## Calculated volumes per atom of crystals of space group I4_1/amd

The calculations used r2SCAN+SOC as implemented in the unnamed plane-wave code. They were carried out for 6 crystals of space group I4_1/amd. The table gives the resulting volumes per atom. Mean atomic masses come from the formulas alone. No calculation was needed for them.

| crystal | volume per atom (Å³) | mean atomic mass (u) |
|---|---|---|
| MoB | 10.291 | 53.4 |
| HfSiO4 | 10.771 | 45.1 |
| HfSnO4 | 12.974 | 60.2 |
| Au2Ge | 19.468 | 155.5 |
| Au2Pb | 21.492 | 200.4 |
| La2BiTe | 35.523 | 153.6 |

In most pairs of crystals, the one with the larger volume per atom also has the higher mean atomic mass. An exception appears with HfSiO4 and MoB. With 10.771 Å³, HfSiO4 has the larger volume per atom, while MoB has 10.291 Å³. The mean atomic mass of HfSiO4, 45.1 u, is lower than the 53.4 u of MoB. Sorted by volume per atom, the table starts with MoB at 10.291 Å³. It ends with La2BiTe at 35.523 Å³.